**Table of change in volume per atom and maximum atomic spin moment for point defects in crystals that contain carbon**

All 9 point defects in crystals that contain carbon in the table were calculated in VASP 6.6.1 with PBEsol, and the change in volume per atom and maximum atomic spin moment given are the resulting values.

```
crystal   crystal structure                      defect  change in volume (%)  max. spin moment of an atom (μB)
Hf2TiC3               P-3m1  Mn-doped, cell of 24 atoms                 −1.10                              2.36
CuCSN                   R3m                    12.5% Co                 −1.03                              1.58
NiCO3                  R-3c  Zn-doped, cell of 40 atoms                  0.88                              1.53
Ti2CS              P6_3/mmc  Co-doped, cell of 32 atoms                 −0.20                              0.98
GeC3O8                   C2                     12.5% N                 −0.22                              0.56
CO2                    Ima2                     4.17% P                  4.23                              0.41
SnC3O8                   C2  Ga-doped, cell of 24 atoms                  7.51                              0.29
Hf2Si3C5               P3m1   Y-doped, cell of 40 atoms                  0.99                              0.13
VCrSiC                  R3m                    14.3% Ta                  1.89                              0.02
```

A larger change in volume per atom tends to go with a smaller maximum atomic spin moment, although not in every case. Comparing Zn-doped NiCO3 and GeC3O8 with 12.5% N shows an exception. The change in volume per atom is larger for Zn-doped NiCO3 (0.88 %) than for GeC3O8 with 12.5% N (−0.22 %). The maximum atomic spin moment, however, is larger for Zn-doped NiCO3 (1.53 μB) than for GeC3O8 with 12.5% N (0.56 μB). In this set, VCrSiC with 14.3% Ta has the smallest maximum atomic spin moment, at 0.02 μB, and Mn-doped Hf2TiC3 the largest maximum atomic spin moment, at 2.36 μB.